Crystals that contain platinum: maximum atomic spin moment and transverse speed of sound

The maximum atomic spin moment and transverse speed of sound shown for the following 10 crystals that contain platinum were obtained by calculation, with r2SCAN as the method and the unnamed code as the code.

```
crystal,structure,max. spin moment of an atom (μB),transverse speed of sound (km/s)
DyPtBi,half-Heusler,4.9,1.9
CoPtCl6,R-3,2.6,2.3
CoPt7,Fm-3m,2.4,2.0
CoPt3,Cu3Au type,2.3,2.3
VPt3,Cu3Au type,1.7,2.6
TiAl2Pt,Heusler,1.5,3.0
CoPtH6,R-3,0.9,2.2
Al2Ni3Pt3,Fmmm,0.6,2.9
Al2Ni5Pt,I4/mmm,0.4,3.3
TiPtSi,half-Heusler,0.2,2.9
```

The transverse speed of sound ranges from 1.9 km/s for DyPtBi to 3.3 km/s for Al2Ni5Pt. On the whole, the maximum atomic spin moment and the transverse speed of sound move in opposite directions: a larger maximum atomic spin moment mostly goes with a lower transverse speed of sound. For VPt3 and CoPtH6, the relation is reversed. The maximum atomic spin moment of VPt3 is larger (1.7 μB against 0.9 μB), but its transverse speed of sound is higher (2.6 km/s against 2.2 km/s).